## Computed ionisation energy, band gap and electron affinity for a set of films that contain cadmium

The following table collects ionisation energy, band gap and electron affinity for 6 films that contain cadmium. These are calculated values, obtained with MS2 using GPAW 26.7.0. Before these calculations, the structures had been relaxed with another method, PBEsol.

| crystal | crystal structure | film | ionisation energy (eV) | band gap (eV) | electron affinity (eV) |
|---|---|---|---|---|---|
| CdHgTeSe(11-20) | R3m | 6.7 Å | 5.35 | 1.12 | 4.23 |
| CdTe(10-10) | wurtzite | 15.8 Å | 5.38 | 1.38 | 4.00 |
| ZnCdTe2(110) | I-42d | 11.1 Å | 5.32 | 1.74 | 3.58 |
| Cd2TeSe(11-20) | R3m | 11.1 Å | 5.53 | 1.45 | 4.08 |
| Cd2AsI(11-20) | R3m | 4.5 Å | 5.64 | 2.37 | 3.27 |
| CdZnS2(11-20) | P3m1 | 7.9 Å | 6.30 | 2.53 | 3.76 |

Of all the crystals listed, CdZnS2(11-20) has the highest ionisation energy, at 6.30 eV. The lowest ionisation energy belongs to ZnCdTe2(110), at 5.32 eV. There is a tendency in the table for the ionisation energy to be higher where the band gap is larger. ZnCdTe2(110) and CdTe(10-10) are one example that goes against this tendency. ZnCdTe2(110) has the larger band gap (1.74 eV against 1.38 eV), but its ionisation energy is lower: 5.32 eV against 5.38 eV.